The table below lists density of states near the Fermi level and volume per atom for 11 crystals that contain silver, calculated with LDA in CP2K 2026.2. The mean atomic masses were worked out from the formulas alone.

| crystal | DOS within 0.2 eV of the Fermi level (states/eV per atom) | volume per atom (Å³) | mean atomic mass (u) |
|---|---|---|---|
| MgAgSb (half-Heusler) | 0.176 | 22.402 | 84.64 |
| InAg (WC type) | 0.272 | 19.384 | 111.34 |
| AlCu3Ag4 (Pmm2) | 0.285 | 14.217 | 81.14 |
| Ag3Sb (P-3m1) | 0.306 | 18.807 | 111.34 |
| InCuAg (P3m1) | 0.307 | 16.637 | 95.41 |
| Al4Ag (I4/m) | 0.343 | 15.890 | 43.16 |
| AgSn (NiAs type) | 0.352 | 21.958 | 113.29 |
| Al2CoAg (P4/mmm) | 0.356 | 13.220 | 55.19 |
| GaAgTe2 (P-42_1m) | 0.453 | 24.987 | 108.20 |
| In5Ni2Ag2Bi (P3m1) | 0.459 | 20.147 | 111.62 |
| CoAg2Sn (P4/nmm) | 0.471 | 15.660 | 98.35 |

Of all entries, CoAg2Sn shows the highest density of states near the Fermi level (0.471 states/eV per atom) and MgAgSb the lowest (0.176 states/eV per atom). Across these crystals, the mean atomic mass does not follow the density of states near the Fermi level in any obvious way. AgSn and Al2CoAg have nearly the same density of states near the Fermi level (0.352 states/eV per atom and 0.356 states/eV per atom), but their mean atomic masses differ clearly, 113.29 u against 55.19 u.

Measured volumes are usually slightly larger than those from LDA, so the calculated densities tend to be slightly too high.